Substitution energy and density of states near the Fermi level across zinc-doped crystals

Here 7 zinc-doped crystals appear with their substitution energy and density of states near the Fermi level, each computed with PBEsol using GPAW.

```
crystal   crystal structure                      defect  substitution energy (eV)  DOS within 0.4 eV of the Fermi level (states/eV per atom)
Nb3Al                 Pm-3n  Zn-doped, cell of 32 atoms                     0.756                                                       1.26
Mg5Pb                 P-62m  Zn-doped, cell of 36 atoms                     0.175                                                       0.42
CoNi3Si8              Pm-3m  Zn-doped, cell of 24 atoms                     3.172                                                       0.28
AlFe3                 Fm-3m  Zn-doped, cell of 32 atoms                     1.066                                                       0.98
Hf8Al3Ge               P422  Zn-doped, cell of 24 atoms                     0.528                                                       0.89
Nb3Ga                 Pm-3n  Zn-doped, cell of 32 atoms                     0.863                                                       1.24
BaGa2                P4/nmm  Zn-doped, cell of 24 atoms                     0.541                                                       0.34
```

The substitution energy ranges from 0.175 eV for Zn-doped Mg5Pb to 3.172 eV for Zn-doped CoNi3Si8. Knowing the substitution energy tells us little about the density of states near the Fermi level here.

All defects here are neutral. Their energies assume that atoms are exchanged with the pure elements.